# Crystals of space group C222 that contain germanium: lattice parameter b, minimum optical phonon frequency and maximum zone-centre phonon frequency without LO shift

Calculations with PBEsol, run in the unnamed plane-wave code, supplied the lattice parameter b, minimum optical phonon frequency and maximum zone-centre phonon frequency without LO shift of the 10 crystals of space group C222 that contain germanium collected in the table below.

| crystal | b (Å) | min. optical phonon at Γ (cm⁻¹) | max. phonon at Γ, no LO shift (cm⁻¹) |
|---|---|---|---|
| Ta2NbSi2Ge4 | 8.4543 | 94 | 372.8 |
| Zr2TaGe6 | 8.7508 | 89 | 257.9 |
| TaV2Ge6 | 8.3329 | 95 | 280.6 |
| Ti2TaSi4Ge2 | 8.2667 | 113 | 403.1 |
| Ge2CO6 | 8.5191 | -175 | 1147.2 |
| TiGe2O6 | 9.7354 | -80 | 996.4 |
| Ti2NbGe6 | 8.4746 | 98 | 284.7 |
| TaNb2Ge6 | 8.5606 | 90 | 266.1 |
| TaW2Ge6 | 8.3857 | 103 | 260.0 |
| Ti2TaGe6 | 8.4678 | 92 | 287.4 |

Ti2TaSi4Ge2 has the smallest lattice parameter b in the table (8.2667 Å), and TiGe2O6 the largest (9.7354 Å). As a rule, crystals with a higher minimum optical phonon frequency here have a smaller lattice parameter b, though the pattern is not without exceptions.

The trend does not always hold. Zr2TaGe6 has a higher minimum optical phonon frequency than Ge2CO6 (89 cm⁻¹ against -175 cm⁻¹), yet its lattice parameter b is larger: 8.7508 Å compared with 8.5191 Å. Among the 7 entries that contain tantalum, the mean lattice parameter b is 8.4598 Å, while for the others it is 8.9097 Å. Any negative value among the phonon frequencies in the table should be read as an imaginary frequency. Such a frequency signals that the structure cannot remain stable in the form shown.